## Results for crystals of space group Pnma: band gaps

For 10 crystals of space group Pnma, the band gaps were calculated with LDA using CP2K 2026.2, and the results are collected in the table below. The crystal structures were relaxed beforehand with r2SCAN. The mean atomic mass is derived from the formula alone and is included for reference. As is usual for LDA, the band gaps here are likely to be smaller than those measured.

```
crystal  mean atomic mass (u)  band gap (eV)
TlAgSe                  130.4            0.4
BiIO                    117.3            1.7
Cs2Se                   114.9            1.7
CuBiS2                   84.2            0.5
CuSbS2                   62.4            0.6
CuAsS                    56.8            0.0
LaYO3                    55.2            4.7
ScGaO3                   32.5            4.2
CaTiO3                   27.2            2.3
NaMgF3                   20.9            6.8
```

On the whole, the band gap tends to fall as the mean atomic mass rises. For BiIO and CuAsS the pattern is reversed: BiIO has the higher mean atomic mass (117.3 u vs 56.8 u) but the larger band gap (1.7 eV vs 0.0 eV). Another such case is LaYO3. Its mean atomic mass is higher than that of CaTiO3 (55.2 u and 27.2 u respectively), yet its band gap is larger (4.7 eV as opposed to 2.3 eV). NaMgF3 tops the table for band gap with 6.8 eV, while CuAsS comes last with 0.0 eV.